# Crystals that contain palladium: calculated density and volume per atom

The table below lists the density and volume per atom of 18 crystals that contain palladium. All values were calculated with PBEsol in CP2K 2026.2.

```
crystal         structure  density (g/cm³)  volume per atom (Å³)
Ca2MgPd2             Immm              4.7                 22.61
CdPd2Pt              C2/m             13.7                 15.76
Hf4PdPt3Ge4         P-43m             12.3                 19.06
NiPdSi       half-Heusler              7.5                 14.22
Co6Pd2Si7Ge            Pm              7.0                 12.43
Co2AgPd             P-6m2             10.3                 13.35
AuPdSn2              P3m1             10.3                 21.82
CoPd3Si2Ge2            Pm              8.2                 14.67
TiPd            CsCl type              8.3                 15.46
MnFe2Ni2Pd             Cm              9.0                 12.06
SrPd2Si2           I4/mmm              6.5                 18.27
Pd3Pb2Se2            R-3m              9.7                 21.77
Ni3PdSi3Ge             Pm              7.0                 13.01
MnPd            CsCl type              9.2                 14.61
Pd4SiGe            Pmc2_1             10.0                 14.64
PdS              P4_2/mmc              6.2                 18.68
CoPdRu2Si8           R-3m              5.6                 14.62
Rb2PdCl6            Fm-3m              3.4                 26.60
```

Among these crystals, the density is highest for CdPd2Pt and lowest for Rb2PdCl6, with values of 13.7 g/cm³ and 3.4 g/cm³ respectively. We find no clear connection between volume per atom and density among these crystals. To compute a density, we divide the mean atomic mass by the volume per atom. If the mass is given in u and the volume in Å³, a factor of 1.6605 converts the quotient into g/cm³. The crystals CdPd2Pt and TiPd agree closely in volume per atom (15.76 Å³ against 15.46 Å³) but differ markedly in density (13.7 g/cm³ against 8.3 g/cm³).